I run PBE calculations in VASP for 8 crystals that contain oxygen, and the table shows the resulting Young's modulus, electronic permittivity and elastic constant C12.

```
crystal    structure  Young's modulus (GPa)  electronic relative permittivity  C12 (GPa)
Ca2ZrTiO6     P4/mmm                    231                             5.321     130.71
Ba2ZrPbO6      Fm-3m                    186                             5.301      72.94
LuGaO3           R3c                    165                             4.496     143.02
MgIn2O4       spinel                    153                             4.007     101.41
NbAsO5        P4/nmm                    114                             4.259      54.40
AlAsO3           R3m                    111                             3.949     107.15
Li2NbAsO6         R3                     96                             4.364     107.69
Ba2O3         I4_1md                     60                             3.999      20.43
```

On the whole, the Young's modulus rises with the electronic permittivity: where the electronic permittivity is higher, the Young's modulus tends to be higher too. Against this tendency, Li2NbAsO6 has a higher electronic permittivity than MgIn2O4 (4.364 against 4.007) and yet a lower Young's modulus (96 GPa against 153 GPa). MgIn2O4 has a Young's modulus of 153 GPa and Ba2O3 one of 60 GPa, although their electronic permittivity is almost the same (4.007 and 3.999). Of all the crystals here, Ca2ZrTiO6 comes out with the highest electronic permittivity (5.321), while AlAsO3 has the lowest (3.949). The calculations do not tell us whether every one of these crystals can be made, and some are known only on paper.